### Computed effective electron mass and band gap of selected crystals of space group Cm

This table collects calculated effective electron mass and band gap for 13 crystals of space group Cm. The calculations were carried out in CP2K with PBE. Before these calculations, the structures were relaxed using a different method, r2SCAN. It should be said that the mean atomic mass is taken from the formula and is not an output of the calculations.

| crystal | mean atomic mass (u) | electron mass (mₑ) | band gap (eV) |
|---|---|---|---|
| Al3Ga4As7 | 63.2 | 0.067 | 1.0 |
| Cd6TeSe2S3 | 88.0 | 0.079 | 0.5 |
| Zn4Cd2Te3S3 | 80.4 | 0.099 | 0.5 |
| ZnSiO3 | 28.3 | 0.328 | 0.9 |
| LuAlGa2O6 | 43.7 | 0.331 | 2.6 |
| GaB5Sb2As4 | 55.6 | 0.382 | 0.4 |
| LaLu5Al2O12 | 63.0 | 0.387 | 4.0 |
| Y2SiGeO7 | 35.5 | 0.484 | 4.6 |
| Y2HfSiO7 | 45.1 | 0.488 | 4.7 |
| Y2ZrSiO7 | 37.2 | 0.506 | 4.7 |
| LaY5Al2O12 | 41.5 | 0.507 | 4.5 |
| Sc2HfGeO7 | 41.2 | 1.728 | 4.4 |
| Y2TiSiO7 | 33.3 | 2.808 | 4.3 |

The effective electron mass is largest for Y2TiSiO7, at 2.808 mₑ, and smallest for Al3Ga4As7, at 0.067 mₑ. The data suggest that the effective electron mass tends to increase with the band gap, even if not every crystal follows this. Al3Ga4As7 goes against this. Its band gap is larger than that of GaB5Sb2As4 (1.0 eV against 0.4 eV), yet its effective electron mass is smaller (0.067 mₑ against 0.382 mₑ). A further exception is found with Y2HfSiO7 and Y2TiSiO7. Here Y2HfSiO7 has the larger band gap (4.7 eV against 4.3 eV), yet its effective electron mass is smaller than that of Y2TiSiO7 (0.488 mₑ against 2.808 mₑ). In the series Y2TiSiO7 2.808 mₑ, Y2ZrSiO7 0.506 mₑ, Y2HfSiO7 0.488 mₑ, only one element changes, moving down its group, and the effective electron mass falls at each step. If the table is split into the 9 crystals that contain oxygen and the remainder, the mean effective electron mass is 0.841 mₑ for the first group and 0.157 mₑ for the second.